**Calcium-doped crystals: calculated density of states near the Fermi level, substitution energy and distance to the site's neighbours**

Here we give the density of states near the Fermi level, substitution energy and distance to the site's neighbours for 12 calcium-doped crystals. These are calculated values, obtained with PBEsol in the unnamed code.

```
crystal	crystal structure	defect	DOS within 0.4 eV of the Fermi level (states/eV per atom)	substitution energy (eV)	mean distance to neighbours (Å)
IrO2	P4_2/mnm	Ca-doped, cell of 24 atoms	0.53	-3.265	2.1548
Sr6TaO8	Fm-3m	Ca-doped, cell of 30 atoms	0.30	-0.184	2.4567
Co	fcc	Ca-doped, cell of 27 atoms	1.07	2.616	2.5909
YB4	P4/mbm	Ca-doped, cell of 40 atoms	0.12	1.074	2.8086
Ba2Nb5O9	P4/mmm	Ca-doped, cell of 32 atoms	0.20	0.901	2.8828
BaNb4O6	P4/mmm	Ca-doped, cell of 44 atoms	0.27	0.952	2.8839
Y4ScAs5	I4/m	Ca-doped, cell of 40 atoms	0.17	0.672	2.9160
Au5Sn	R32	Ca-doped, cell of 24 atoms	0.30	-1.730	3.0056
Mg3Sc2Ru	P4/mmm	Ca-doped, cell of 54 atoms	0.47	0.114	3.2448
YMgAg	P-62m	Ca-doped, cell of 27 atoms	0.83	0.147	3.2738
BaSi2	P6/mmm	Ca-doped, cell of 36 atoms	0.53	0.453	3.3602
SrPt2Si	P6_222	Ca-doped, cell of 36 atoms	0.39	-0.050	3.4799
```

Ca-doped Co has the highest substitution energy in the set, at 2.616 eV, while the lowest substitution energy belongs to Ca-doped IrO2, at -3.265 eV. We see no consistent pattern linking substitution energy to density of states near the Fermi level among these crystals.

The defects are neutral, and their energies are for atoms exchanged with the pure elements.